### Crystals that contain phosphorus compared by elastic constant C44, longitudinal speed of sound, elastic constant C13 and minimum optical phonon frequency

Here are 18 crystals that contain phosphorus with their elastic constant C44, longitudinal speed of sound, elastic constant C13 and minimum optical phonon frequency. Every value comes from a PET-OMat-S calculation in UPET 0.3.1.

```
crystal     structure  C44 (GPa)  longitudinal speed of sound (km/s)  C13 (GPa)  min. optical phonon at Γ (cm⁻¹)
K4BeAsP           R3m       4.67                               3.784          7                               48
K4MgAsP           R3m       6.41                               3.797          7                               49
AlIn2Sb2P        P3m1      20.36                               3.993         24                               32
BP           wurtzite     137.24                              11.169         24                              216
In4As3P          P3m1      22.62                               4.054         25                               36
Al3In2Sb4P        R3m      20.70                               4.125         26                               28
AlIn4As3P2        R3m      25.81                               4.436         29                               34
Al6AsP5          P3m1      38.22                               7.390         37                               56
Al2Ga2InP5        R3m      38.87                               6.142         37                               48
In2AsP          P-4m2      37.64                               4.274         40                               60
Al3GaB2P6        P31m      51.65                               7.957         43                              111
Cu2PI            R-3m      14.20                               3.669         45                              −35
AlGa2SbP2       I-4m2      47.22                               5.276         47                               66
GdYP2            R-3m      65.51                               5.176         54                              112
AlIn4P2N3         R3m      33.54                               4.961         59                               40
Al2AsP           R-3m      55.58                               6.498         70                              101
CaHfPN            R3m      82.62                               5.547         71                              116
CrNiP2          P-3m1     145.62                               6.672        130                              183
```

Crystals with a higher elastic constant C44 tend to have a higher minimum optical phonon frequency as well, though not in every case. Compare AlIn4As3P2 and K4MgAsP. The elastic constant C44 of AlIn4As3P2 is higher (25.81 GPa against 6.41 GPa), but its minimum optical phonon frequency is lower (34 cm⁻¹ against 49 cm⁻¹). Al3In2Sb4P and K4BeAsP likewise go against the tendency. Although Al3In2Sb4P has a higher elastic constant C44 than K4BeAsP (20.70 GPa and 4.67 GPa), the minimum optical phonon frequency of Al3In2Sb4P is lower (28 cm⁻¹ and 48 cm⁻¹). Split the table: the 7 crystals that contain indium average 40 cm⁻¹ in minimum optical phonon frequency, the remaining ones 93 cm⁻¹. Look for negative entries in the phonon frequencies. Those are imaginary frequencies written with a minus sign, and they tell us the structure isn't stable as it stands.